# Change in volume per atom and substitution energy of point defects in crystals that contain sulfur

Below you'll find 9 point defects in crystals that contain sulfur with their change in volume per atom and substitution energy. These are calculated values. The method was PBE, run in VASP 6.6.1.

```
crystal    crystal structure                      defect  change in volume (%)  substitution energy (eV)
Zn6TeS5                 P3m1  Al-doped, cell of 36 atoms                  1.48                       0.9
FeS2                    Pnnm  Cl-doped, cell of 24 atoms                  1.81                       1.2
Cu3AuSO                  R3m  Br-doped, cell of 24 atoms                 -2.85                       1.2
Hg2SeS                  P3m1   P-doped, cell of 36 atoms                 -0.97                       1.3
Zn6SeS5                 P3m1  Cl-doped, cell of 48 atoms                  1.69                       1.5
CdSO4                 Pmn2_1  Sb-doped, cell of 24 atoms                  5.60                       2.5
MgHgS2                   R3m   P-doped, cell of 28 atoms                  0.28                       2.7
AlGaCu2S4                I-4  Hg-doped, cell of 32 atoms                  2.15                       2.9
CsLaS2                  R-3m   P-doped, cell of 28 atoms                  0.64                       3.2
```

There is no clear link between change in volume per atom and substitution energy among these crystals.

These are neutral defects. The energies are given for atoms exchanged with the pure elements.